PW91 calculations in SIESTA 5.4.2 supplied the band gaps of the 8 crystals of space group R3 in the following table. No relaxation was performed at this stage. The structures had already been relaxed with PBE. The mean atomic mass is not a calculated result. It follows directly from the chemical formula.

```
crystal     band gap (eV)  mean atomic mass (u)
Co3NiSi3Ge           0.00                  49.0
Li2NbBiO6            1.44                  41.2
Li2NbAsO6            2.72                  27.8
GaInO3               1.28                  46.5
Ni4Si3Ge             0.00                  49.0
Li2NbSbO6            2.87                  32.5
AlGaIn2S6            0.69                  51.9
Co3PdSi3Ge           0.00                  55.0
```

No monotonic trend in the band gap emerges down the group: Li2NbAsO6 2.72 eV, Li2NbSbO6 2.87 eV, Li2NbBiO6 1.44 eV. On the whole, the mean atomic mass is lower where the band gap is larger. An exception is AlGaIn2S6: its band gap is larger than that of Co3NiSi3Ge (0.69 eV against 0.00 eV), yet its mean atomic mass is higher (51.9 u against 49.0 u). For the 3 crystals that contain niobium, the mean band gap comes to 2.34 eV. The remaining crystals average 0.39 eV.